Below are the formation energy, degree of spin polarisation near the Fermi level and net spin moment per atom for 12 crystals that contain iron. All values are my own calculations, done with PBEsol in Quantum ESPRESSO 7.5.

```
crystal             formation energy (eV/atom)  degree of spin polarisation (%)  net moment per atom (μB)
Fe2CoNi4Pt (Pmmm)                        −0.12                             46.4                     1.296
Fe2Ni2AuPt3 (Pmm2)                       −0.09                             59.9                     1.130
Fe2Co3Ni3 (Pmmm)                         −0.04                             61.4                     1.514
GaFe3 (I4/mmm)                           −0.02                             36.0                     0.377
Fe5Co4Pd (P4/m)                           0.01                             69.1                     2.133
Fe2CoNi (Cmcm)                            0.01                             64.7                     1.932
Fe5Ni3 (C222)                             0.02                             51.4                     1.829
FeCo (P2/c)                               0.02                             64.1                     2.172
Fe7Ni (P-6m2)                             0.03                              2.8                     0.238
Fe3Ni3C2 (C2)                             0.05                             32.0                     0.783
Fe6Ru (C2/m)                              0.08                             28.5                     2.061
Fe2NiPd (P3m1)                            0.08                             63.0                     1.579
```

- I get the highest degree of spin polarisation near the Fermi level for Fe5Co4Pd, at 69.1 %, and the lowest degree of spin polarisation near the Fermi level for Fe7Ni, at 2.8 %.
- As a rule in this table, a larger net spin moment per atom goes together with a higher degree of spin polarisation near the Fermi level.
- Fe6Ru and Fe2Ni2AuPt3 go against this. Fe6Ru has the larger net spin moment per atom of the two, 2.061 μB compared with 1.130 μB, but its degree of spin polarisation near the Fermi level, 28.5 %, is lower than the 59.9 % of Fe2Ni2AuPt3.
- The 5 crystals that contain cobalt have a mean degree of spin polarisation near the Fermi level of 61.1 %, the others one of 39.1 %.